Values of lattice parameter a, Poisson's ratio and Young's modulus for 12 crystals of space group I-42m that contain sulfur are given below. They were computed with UPET using PET-OMAD-S.

| crystal | a (Å) | Poisson's ratio | Young's modulus (GPa) |
|---|---|---|---|
| Ag3PS4 | 5.5604 | 0.391 | 42 |
| Ag3AsS4 | 5.6377 | 0.401 | 37 |
| GaInCu2S4 | 5.4042 | 0.342 | 74 |
| HfCu4S4 | 5.4732 | 0.317 | 93 |
| Cu2ZnSnS4 | 5.3713 | 0.338 | 74 |
| Al2CuAgS4 | 5.3000 | 0.354 | 70 |
| MgZn2CdS4 | 5.5159 | 0.340 | 63 |
| Cu2HgSiS4 | 5.3998 | 0.347 | 74 |
| Pt4Te3S | 5.3532 | 0.430 | 38 |
| Zn2AlCuS4 | 5.3084 | 0.316 | 89 |
| Sc2CuAgS4 | 5.6905 | 0.418 | 35 |
| Pt4TeS3 | 5.0656 | 0.416 | 57 |

Of all entries, HfCu4S4 has the highest Young's modulus, at 93 GPa, and Sc2CuAgS4 the lowest, at 35 GPa. The data show a general tendency for Young's modulus to fall as Poisson's ratio rises. The tendency does not hold for Cu2HgSiS4 compared with MgZn2CdS4. Although Cu2HgSiS4 has the higher Poisson's ratio (0.347, against 0.340 for MgZn2CdS4), its Young's modulus of 74 GPa is higher than the 63 GPa of MgZn2CdS4. For the 7 entries that contain copper, the mean Young's modulus is 73 GPa. It is 47 GPa for all other entries.